# Point defects in crystals that contain silicon: computed maximum atomic spin moment and gap between filled and empty levels

For 13 point defects in crystals that contain silicon, the maximum atomic spin moment and gap between filled and empty levels given here come from PBE+D3(BJ) calculations run in VASP. All crystal structures are those relaxed with PBEsol before the present runs.

```json
[
  {"crystal": "Si3CO8", "crystal structure": "C2", "defect": "H interstitial, cell of 25 atoms", "max. spin moment of an atom (μB)": 0.397, "gap between filled and empty levels (eV)": 1.7},
  {"crystal": "SiO2", "crystal structure": "P3_221", "defect": "5.56% N", "max. spin moment of an atom (μB)": 0.542, "gap between filled and empty levels (eV)": 0.9},
  {"crystal": "Si5GeN8", "crystal structure": "Pm", "defect": "N vacancy (site 2 of 8), cell of 27 atoms", "max. spin moment of an atom (μB)": 0.209, "gap between filled and empty levels (eV)": 0.6},
  {"crystal": "Si2GeSn3N8", "crystal structure": "Pm", "defect": "6.25% C", "max. spin moment of an atom (μB)": 0.368, "gap between filled and empty levels (eV)": 0.4},
  {"crystal": "Si3N4", "crystal structure": "P31c", "defect": "N vacancy (site 1 of 4), cell of 27 atoms", "max. spin moment of an atom (μB)": 0.203, "gap between filled and empty levels (eV)": 0.4},
  {"crystal": "Si3GeO8", "crystal structure": "C2", "defect": "B-doped, cell of 24 atoms", "max. spin moment of an atom (μB)": 0.246, "gap between filled and empty levels (eV)": 0.2},
  {"crystal": "Cs2SiAsP", "crystal structure": "Ima2", "defect": "P-on-Si antisite, cell of 30 atoms", "max. spin moment of an atom (μB)": 0.085, "gap between filled and empty levels (eV)": 0.1},
  {"crystal": "Si3Ge3N8", "crystal structure": "C2", "defect": "Ge vacancy (site 2 of 2), cell of 27 atoms", "max. spin moment of an atom (μB)": 0.466, "gap between filled and empty levels (eV)": 0.0},
  {"crystal": "Si2GeN4", "crystal structure": "I-42d", "defect": "Al-doped, cell of 28 atoms", "max. spin moment of an atom (μB)": 0.086, "gap between filled and empty levels (eV)": 0.0},
  {"crystal": "SiGe5N8", "crystal structure": "Pm", "defect": "Ge vacancy (site 3 of 5), cell of 27 atoms", "max. spin moment of an atom (μB)": 0.673, "gap between filled and empty levels (eV)": 0.0},
  {"crystal": "SiGeN2O", "crystal structure": "Cm", "defect": "25% Al", "max. spin moment of an atom (μB)": 0.184, "gap between filled and empty levels (eV)": 0.0},
  {"crystal": "Mg2SiGeO6", "crystal structure": "R3", "defect": "Ge vacancy, cell of 39 atoms", "max. spin moment of an atom (μB)": 0.472, "gap between filled and empty levels (eV)": 0.0},
  {"crystal": "SiBi12O20", "crystal structure": "I23", "defect": "N-doped, cell of 33 atoms", "max. spin moment of an atom (μB)": 0.393, "gap between filled and empty levels (eV)": 0.0}
]
```

No clear link between gap between filled and empty levels and maximum atomic spin moment appears among these crystals. Among these crystals, the largest maximum atomic spin moment belongs to the Ge vacancy in SiGe5N8 and the smallest maximum atomic spin moment to the P-on-Si antisite in Cs2SiAsP.